Calculated values of band gap and volume per atom across crystals of space group Imma that contain oxygen

This data set lists the band gap and volume per atom of 17 crystals of space group Imma that contain oxygen, all calculated with PBE in VASP 6.6.1.

```
crystal   band gap (eV)  volume per atom (Å³)
BaSnO3            0.442                 14.59
CaMnSnO4          0.000                 14.08
VCrO4             0.576                 11.33
Y2ZrHfO7          3.064                 13.25
LaAlO3            3.816                 11.14
CsTeSeO6          0.000                 14.93
PbTiO3            1.583                 12.50
LiMnFeO4          0.000                  9.97
RbTeSeO6          0.000                 14.66
NiCu2O4           0.000                 10.17
SrRuO3            0.000                 12.45
KTeSeO6           0.000                 14.51
MgZnSiO4          2.959                  9.85
BaPbO3            0.192                 16.55
GaInCdO4          1.027                 13.20
Ca3SiO            0.145                 21.13
Y2BiSbO7          2.758                 14.13
```

Of all entries, Ca3SiO has the largest volume per atom, at 21.13 Å³, while MgZnSiO4 has the smallest volume per atom, at 9.85 Å³. No clear trend connects the volume per atom with the band gap here. In the series KTeSeO6 14.51 Å³, RbTeSeO6 14.66 Å³, CsTeSeO6 14.93 Å³, where only one element changes as it moves down its group, the volume per atom rises at every step. With volumes per atom of 13.25 Å³ and 13.20 Å³, Y2ZrHfO7 and GaInCdO4 are almost alike in this respect, yet their band gaps differ clearly, at 3.064 eV and 1.027 eV.

Measured band gaps are usually larger than those calculated with PBE. The densities here are likely to be slightly too low, since PBE usually gives volumes a little larger than measured ones.